For 6 chlorine-doped crystals that contain nitrogen the table gives distance to the site's neighbours and change in volume per atom. The numbers were calculated with GFN1-xTB, run in tblite.

<table>
<tr><th>crystal</th><th>crystal structure</th><th>defect</th><th>mean distance to neighbours (Å)</th><th>change in volume (%)</th></tr>
<tr><td>TiN</td><td>I4/mmm</td><td>Cl-doped, −1% biaxial strain in the (001) plane, cell of 32 atoms</td><td>2.31</td><td>2.602</td></tr>
<tr><td>Ti4CN3</td><td>R-3m</td><td>Cl-doped, cell of 32 atoms</td><td>2.33</td><td>3.239</td></tr>
<tr><td>Ti4C3N</td><td>Pm-3m</td><td>Cl-doped, cell of 32 atoms</td><td>2.32</td><td>3.350</td></tr>
<tr><td>Ti2N</td><td>I4_1/amd</td><td>Cl-doped, cell of 30 atoms</td><td>2.34</td><td>3.738</td></tr>
<tr><td>Ti3CN2</td><td>P-3m1</td><td>Cl-doped, cell of 24 atoms</td><td>2.33</td><td>5.406</td></tr>
<tr><td>BN</td><td>zinc blende</td><td>Cl-doped, cell of 32 atoms</td><td>2.09</td><td>8.329</td></tr>
</table>

The largest distance to the site's neighbours belongs to Cl-doped Ti2N, at 2.34 Å, and the smallest distance to the site's neighbours to Cl-doped BN, at 2.09 Å. Sorting by change in volume per atom does not put the distance to the site's neighbours in any recognisable order. Averaged over the 3 crystals that contain carbon, the distance to the site's neighbours is 2.33 Å, against 2.25 Å for the rest.